**Computed change in volume per atom and distance to the site's neighbours for point defects in crystals that contain sulfur**

For 15 point defects in crystals that contain sulfur, change in volume per atom and distance to the site's neighbours were calculated with r2SCAN+D3(BJ), using VASP 6.6.1. The results are tabulated below.

```
crystal      crystal structure                      defect  change in volume (%)  mean distance to neighbours (Å)
Sb2Te2S                   C2/m                    8.33% Bi                  −1.3                            2.995
Hf4Te3Se3S2               P3m1  Ta-doped, cell of 36 atoms                  −1.2                            2.716
HfS2                 CdI2 type  Cl-doped, cell of 27 atoms                  −0.2                            2.669
PtTeS                    P-3m1  Cl-doped, cell of 24 atoms                   2.1                            2.640
SbSI                      Pnma  Sn-doped, cell of 24 atoms                   0.3                            2.637
Mo4Te3S5                    Cm                    12.5% Sc                   1.3                            2.620
ReMo3S8                   Pmm2                    6.25% As                   0.7                            2.538
MoS2                       R3m                    5.56% As                  −0.6                            2.531
W3MoS8                   P-6m2                    16.7% Ta                   0.9                            2.437
Sn4TeS7                   P3m1                      25% Al                  −6.3                            2.430
NbW2MoS8                    Cm                     12.5% P                  −0.7                            2.405
NbMo3S8                   Pmm2                     12.5% P                  −0.9                            2.403
TaWSe2S2                 P-6m2   P-doped, cell of 24 atoms                  −0.5                            2.388
Zn3In2S6                  P3m1  Al-doped, cell of 33 atoms                   1.0                            2.281
HfNbS4                   P-3m1                     6.25% N                  −3.1                            2.035
```

Within these crystals, distance to the site's neighbours says little about change in volume per atom.